Listed below are maximum gap near the Fermi level and substitution energy of 19 boron-doped crystals. Every value was calculated with r2SCAN using GPAW 26.7.0.

```
crystal  crystal structure                     defect  max. gap near the Fermi level (eV)  substitution energy (eV)
GeSiC2               P-4m2  B-doped, cell of 32 atoms                                 1.4                     2.081
Be3Te2S                 Cc  B-doped, cell of 36 atoms                                 2.2                     3.613
SiGe5C6               P31m  B-doped, cell of 36 atoms                                 2.5                     1.133
Si7Ge6C                 R3  B-doped, cell of 28 atoms                                 0.7                     0.872
Si3Ge                P-6m2  B-doped, cell of 32 atoms                                 0.5                     0.927
CdGeP2               I-42d  B-doped, cell of 32 atoms                                 1.4                     1.088
Ge2SiN4                R3m  B-doped, cell of 28 atoms                                 2.6                     3.979
SiC            zinc blende  B-doped, cell of 32 atoms                                 1.7                     2.569
SnO2              P4_2/mnm  B-doped, cell of 24 atoms                                 2.0                     3.191
TiSiC2                 R3m  B-doped, cell of 28 atoms                                 0.9                     2.606
GaAs           zinc blende  B-doped, cell of 32 atoms                                 1.0                     1.583
GeC7                 P-43m  B-doped, cell of 64 atoms                                 2.7                    -4.463
ZnGeN2              Pna2_1  B-doped, cell of 32 atoms                                 2.5                     1.165
C                  diamond  B-doped, cell of 32 atoms                                 4.2                     1.138
GeN2                  Pa-3  B-doped, cell of 24 atoms                                 1.7                     1.914
TiSi4C5                 Cm  B-doped, cell of 30 atoms                                 1.6                     2.895
MnGeO3                 R-3  B-doped, cell of 40 atoms                                 1.8                     0.059
SiGe2                   Pm  B-doped, cell of 24 atoms                                 0.6                     0.847
SiGe5                 P3m1  B-doped, cell of 36 atoms                                 0.3                     0.958
```

Of the crystals in the table, B-doped Ge2SiN4 has the highest substitution energy, 3.979 eV, and B-doped GeC7 the lowest substitution energy, -4.463 eV. No clear link between the substitution energy and the maximum gap near the Fermi level can be seen here. A clear contrast appears between B-doped SiGe5C6 and B-doped C: nearly equal in substitution energy (1.133 eV, 1.138 eV), they differ in maximum gap near the Fermi level (2.5 eV, 4.2 eV). Defect energies are given for neutral defects, with atoms exchanged with the pure elements.